The densities of states near the Fermi level in the following table are calculated values. They were obtained with revTPSS in VASP for 10 crystals that contain carbon. Note the two steps: the structures were relaxed with r2SCAN, and the properties were calculated afterwards with a different method. The column with the mean atomic mass was not calculated in the simulations but taken from the formula of each crystal.

```
crystal	structure	mean atomic mass (u)	DOS within 0.2 eV of the Fermi level (states/eV per atom)
YNi2B2C	I4/mmm	39.99	0.50
TiNbCN	P4mm	41.70	0.41
SiGe3C2	P3m1	45.00	0.20
Ge5C3	P3m1	49.90	0.32
RuMoCN	P6_3mc	55.76	0.75
ZrMoSiC	R3m	56.82	0.35
Na3Zr3In2C2	P-4m2	59.63	0.57
TaWMo2C4	P3m1	75.59	0.35
Zr2TlC	P6_3/mmc	99.71	0.29
YRe2SiC	Cmcm	100.28	0.44
```

The density of states near the Fermi level ranges from 0.20 states/eV per atom for SiGe3C2 to 0.75 states/eV per atom for RuMoCN. If you sort the crystals by density of states near the Fermi level, the mean atomic mass column shows no clear pattern.